What follows are 11 crystals of space group R3m with their elastic constant C12 and volume per atom. Every value comes from our own MACE-MPA-0 calculations in MACE.

```
crystal	C12 (GPa)	volume per atom (Å³)
AlIn4Sb5	29.4	34.810
Mg4CdTe5	26.5	34.786
Ga2In2Sb3N	34.8	27.660
Zn4Te2SeS	32.9	25.934
Cd4SnTeS4	48.3	23.055
CoAuSe2	53.3	21.857
Ti2NiPtSn2	97.1	18.876
Li4InAu2Sn	37.4	17.431
HfWSnC	120.9	15.976
CdCuO2	85.4	14.236
TaVSiC	123.7	13.011
```

The elastic constant C12 and the volume per atom mostly move in opposite directions here, with a few crystals out of step. Take CoAuSe2 (elastic constant C12 53.3 GPa, volume per atom 21.857 Å³) and Li4InAu2Sn (elastic constant C12 37.4 GPa, volume per atom 17.431 Å³). The first has the higher elastic constant C12, but its volume per atom is larger, which goes against the trend.